**Calculated mean nearest-neighbour distance, density and band gap of crystals of space group R-3m**

We have now completed MS2 calculations in GPAW 26.7.0 for 21 crystals of space group R-3m, and the table below gives the resulting mean nearest-neighbour distance, density and band gap for each of them.

| crystal | mean nearest-neighbour distance (Å) | density (g/cm³) | band gap (eV) |
|---|---|---|---|
| LuAgO2 | 2.10 | 8.4 | 2.1 |
| Ge2TeSe | 2.84 | 6.2 | 0.2 |
| LaAgO2 | 2.13 | 6.0 | 3.0 |
| ScAgO2 | 2.08 | 5.6 | 2.2 |
| CuPt | 2.64 | 16.1 | 0.0 |
| InAgO2 | 2.10 | 7.2 | 0.3 |
| Pb2TeSe | 3.11 | 8.3 | 0.5 |
| NaLaSe2 | 3.03 | 4.7 | 2.4 |
| RbLaSe2 | 3.15 | 4.7 | 2.5 |
| Pb2SeS | 3.00 | 8.0 | 0.3 |
| CsKCl2 | 3.26 | 2.8 | 5.6 |
| CsGa7 | 2.72 | 5.6 | 0.0 |
| SnPbTe2 | 3.16 | 7.5 | 0.2 |
| In2BrCl | 3.20 | 4.3 | 1.2 |
| ZnCu | 2.51 | 8.7 | 0.0 |
| TaW | 2.76 | 17.9 | 0.0 |
| BP | 1.86 | 3.0 | 1.3 |
| LiGaO2 | 2.05 | 5.0 | 4.2 |
| LiRhO2 | 2.10 | 6.2 | 2.1 |
| Tl2BrCl | 3.23 | 6.3 | 2.3 |
| AgAu | 2.87 | 15.0 | 0.0 |

On average, the band gap is 3.0 eV among the 3 crystals that contain chlorine, compared with 1.2 eV among the rest of the table. Looking across the table, the density and the band gap mostly move in opposite directions, so that a higher density usually comes with a smaller band gap. Against this trend, LuAgO2 combines a higher density than CsGa7 (8.4 g/cm³ versus 5.6 g/cm³) with a band gap that is larger (2.1 eV versus 0.0 eV). A further exception appears in the comparison of LaAgO2 with BP, where the higher density belongs to LaAgO2 (6.0 g/cm³ as opposed to 3.0 g/cm³) even though the band gap of LaAgO2, 3.0 eV, is larger than that of BP, 1.3 eV.